# Calculated ionisation energy, electron affinity and band gap of films that contain tin

Using VASP 6.6.1 at the HSEsol level, I obtained the ionisation energy, electron affinity and band gap for 8 films that contain tin, as tabulated below. For the crystal structures, I relied on a prior relaxation performed with PBEsol.

\begin{tabular}{lrrrrr}
\hline
crystal & crystal structure & film & ionisation energy (eV) & electron affinity (eV) & band gap (eV) \\
\hline
SnF2(001) & P2\_12\_12\_1 & 12.3 Å & 6.389 & 1.995 & 4.394 \\
SnTe(001) & rock salt & 15.7 Å & 4.301 & 3.806 & 0.496 \\
Ge2SnSe3(010) & Cm & 4.0 Å & 5.308 & 3.739 & 1.569 \\
SnPbSe2(11-20) & R-3m & 8.5 Å & 4.912 & 3.675 & 1.236 \\
SnO2(100) & rutile & 4.8 Å & 9.283 & 6.031 & 3.251 \\
SnC(10-10) & P6\_3mc & 12.3 Å, H-capped & 5.000 & 2.517 & 2.483 \\
SiGeSn2(11-20) & R3m & 8.6 Å, H-capped & 4.918 & 3.411 & 1.506 \\
ZnSnSb2(110) & I-42d & 4.4 Å & 5.221 & 4.235 & 0.986 \\
\hline
\end{tabular}

At the upper end of the band gap values lies SnF2(001) with 4.394 eV. At the lower end lies SnTe(001) with 0.496 eV. I observe a tendency for the ionisation energy to increase along with the band gap, with some exceptions. An exception is found for SiGeSn2(11-20) and ZnSnSb2(110): the band gap of SiGeSn2(11-20) is larger (1.506 eV against 0.986 eV), yet its ionisation energy is lower (4.918 eV against 5.221 eV).